**Formation energy, density and mean nearest-neighbour distance calculated for crystals that contain cadmium**

A table of 13 crystals that contain cadmium is given below, with the formation energy, density and mean nearest-neighbour distance of each. These quantities were computed with PET-OMat-S, and UPET was used for the calculations.

```
crystal,formation energy (eV/atom),density (g/cm³),mean nearest-neighbour distance (Å)
Zn3Cd3TeS5 (P3m1),-0.63,4.641,2.4542
Cd2AsBr (P-6m2),-0.27,5.994,2.8995
Cd3TeSeS (Imm2),-0.56,5.208,2.6748
Mg2CdCu3P4 (P-42m),-0.08,4.288,2.4268
Zn5CdS6 (P31m),-0.78,4.140,2.3720
Na2CdSnSe4 (C2/m),-0.71,4.905,2.8209
Ga2CdS4 (I-4),-0.69,3.819,2.3469
Zn2Cd2Hg2Se3S3 (Pm),-0.49,5.768,2.5163
MgCdSeS (Cm),-0.97,3.887,2.5286
CdFe6Si (R-3m),0.04,8.044,2.4023
ZnCdTe2 (P6_3mc),-0.45,5.465,2.7272
Cd2HgSe2S (I-4m2),-0.48,5.892,2.6408
ZnCd2HgS4 (Pc),-0.55,5.200,2.4650
```

It can be seen that density and formation energy mostly rise together: the crystals with a higher density usually have a higher formation energy. Not all crystals follow the trend, as Cd3TeSeS and Mg2CdCu3P4 show. The density is higher for Cd3TeSeS (5.208 g/cm³ versus 4.288 g/cm³), but the formation energy of Cd3TeSeS, -0.56 eV/atom, is lower than that of Mg2CdCu3P4, -0.08 eV/atom.